Calculated density of states near the Fermi level and mean nearest-neighbour distance of crystals of four elements

Using VASP with PBEsol, I calculated the density of states near the Fermi level and mean nearest-neighbour distance of 16 crystals of four elements, and these are the values.

```
crystal       structure  DOS within 0.2 eV of the Fermi level (states/eV per atom)  mean nearest-neighbour distance (Å)
ZrTiCo2Si4           Pm                                                      0.505                                 2.40
ScPb2SbS6         Fm-3m                                                      0.352                                 2.64
Al2Cu2Au3Pd2       P3m1                                                      0.341                                 2.57
AlIn4As3N2           Cm                                                      0.102                                 2.29
GaTlAg2O4         P-3m1                                                      0.219                                 2.08
InCo2CuO4          C2/m                                                      0.425                                 1.94
Sc2CoSiAs4        P-6m2                                                      0.942                                 2.47
Ba2VSiO6         P4/mmm                                                      0.250                                 2.04
CdSnTeSe           P3m1                                                      0.063                                 2.77
NaLaTa2O6         Fm-3m                                                      0.284                                 2.16
Lu2CoPtC2          Pmmm                                                      0.489                                 2.04
Ni3Ir2RuSi3        Amm2                                                      0.503                                 2.30
SrHfRu4Si4         C2/m                                                      0.494                                 2.47
Ga2In3Sb4As         R3m                                                      0.042                                 2.69
GaIn2AsN2          Imm2                                                      0.165                                 2.11
Ca2MnCuO6        P4/mmm                                                      0.634                                 2.00
```

Sc2CoSiAs4 has the highest density of states near the Fermi level in the table (0.942 states/eV per atom), and Ga2In3Sb4As has the lowest density of states near the Fermi level (0.042 states/eV per atom). The mean nearest-neighbour distance and the density of states near the Fermi level do not appear to be related in any clear way here. For the 4 crystals that contain cobalt, the density of states near the Fermi level averages 0.590 states/eV per atom, while the others average 0.287 states/eV per atom.